## Computed net spin moment per atom and mean nearest-neighbour distance, films that contain iron

Below are net spin moment per atom and mean nearest-neighbour distance of 9 films that contain iron. All values come from PBEsol calculations run in GPAW 26.7.0.

```
crystal         crystal structure                    film  net moment per atom (μB)  mean nearest-neighbour distance (Å)
AlFeF5(100)                  Immm                   7.2 Å                     0.571                                1.812
MgFeF4(010)                  Cmmm                   6.8 Å                     0.667                                1.959
MnAlFe2(110)              Heusler                   4.0 Å                     0.739                                2.306
Fe2SiGe(010)               Pmn2_1                   5.5 Å                     0.966                                2.373
FeNi(11-20)               WC type                   4.9 Å                     1.776                                2.398
FeTe2(010)                      –  9 Å, Te at the surface                     0.310                                2.496
Fe3Pt3Ge2(111)                  –  8 Å, Pt at the surface                     0.891                                2.500
CrFeTe2(10-10)              P-3m1                   3.5 Å                     1.443                                2.628
RbZrFeAs2(100)              I-4m2                   4.2 Å                     0.600                                2.635
```

In this set, the mean nearest-neighbour distance does not follow the net spin moment per atom in any clear way. Of all entries, RbZrFeAs2(100) has the largest mean nearest-neighbour distance at 2.635 Å, while AlFeF5(100) has the smallest at 1.812 Å.